**Computed density and mean nearest-neighbour distance of crystals of three elements**

The following table summarizes calculated density and mean nearest-neighbour distance for 13 crystals of three elements. The calculations employed r2SCAN as implemented in VASP. Unlike the other columns, the mean atomic mass is determined by the formula alone and not by the calculations.

```
crystal    structure  density (g/cm³)  mean atomic mass (u)  mean nearest-neighbour distance (Å)
Ta5Pt3Si8         Pm            11.80                   107                                2.479
La4As3N        Pm-3m             6.03                    99                                3.013
Y4As2Se3       P-6m2             4.92                    82                                2.834
InAgS2          Aem2             4.81                    72                                2.460
GaIn3S4        I-42m             4.59                    68                                2.547
AlCuSe2        P-4m2             4.79                    62                                2.408
AlCo2Ge2       P-3m1             7.29                    58                                2.374
Mg3SbAs         C2/m             3.77                    54                                2.713
Ga2InN3         C222             6.44                    49                                1.994
NaCu4S3       P4/mmm             4.78                    47                                2.422
NbTlF8          Amm2             5.55                    45                                1.992
ZrNbO4          Pmmm             5.54                    41                                2.056
YSc3B8        P6/mmm             4.04                    26                                2.059
```

A higher mean atomic mass is, for the most part, accompanied by a larger mean nearest-neighbour distance. One departure from the trend concerns InAgS2 and Mg3SbAs: the mean atomic mass of InAgS2 is higher (72 u versus 54 u), yet its mean nearest-neighbour distance (2.460 Å) is smaller than that of Mg3SbAs (2.713 Å). Similarly, Ta5Pt3Si8 and Y4As2Se3 depart from the trend: although the mean atomic mass of Ta5Pt3Si8 is higher (107 u compared with 82 u), its mean nearest-neighbour distance is smaller (2.479 Å versus 2.834 Å). Of all entries, La4As3N shows the largest mean nearest-neighbour distance, 3.013 Å, whereas the mean nearest-neighbour distance of NbTlF8, 1.992 Å, is the smallest.